**Crystals of space group P6_3mc: calculated estimated Vickers hardness, bulk modulus and lattice parameter a**

The table below lists the estimated Vickers hardness, bulk modulus and lattice parameter a of 8 crystals of space group P6_3mc, as calculated with PBEsol in the unnamed code.

| crystal | estimated Vickers hardness (GPa) | bulk modulus (GPa) | a (Å) |
|---|---|---|---|
| AlGaInSb3 | 3.7 | 47.98 | 4.4171 |
| AlGaInAs3 | 5.1 | 64.47 | 4.0919 |
| AlGaInP3 | 6.2 | 77.86 | 3.9437 |
| Ga2InP3 | 6.5 | 76.42 | 3.9334 |
| GeSn2C | 4.8 | 72.12 | 3.8977 |
| Ga2InN3 | 12.2 | 164.01 | 3.2933 |
| AlGaInN3 | 12.5 | 168.64 | 3.2655 |
| GeC | 23.0 | 185.66 | 3.2244 |

The highest estimated Vickers hardness in the table belongs to GeC (23.0 GPa). The lowest belongs to AlGaInSb3 (3.7 GPa). A tendency is apparent: where the estimated Vickers hardness is higher, the bulk modulus is usually higher as well. This does not hold for AlGaInAs3 and GeSn2C. The estimated Vickers hardness is 5.1 GPa for AlGaInAs3 and 4.8 GPa for GeSn2C, whereas the bulk modulus is 64.47 GPa for AlGaInAs3 and 72.12 GPa for GeSn2C, so that the bulk modulus of AlGaInAs3 is lower.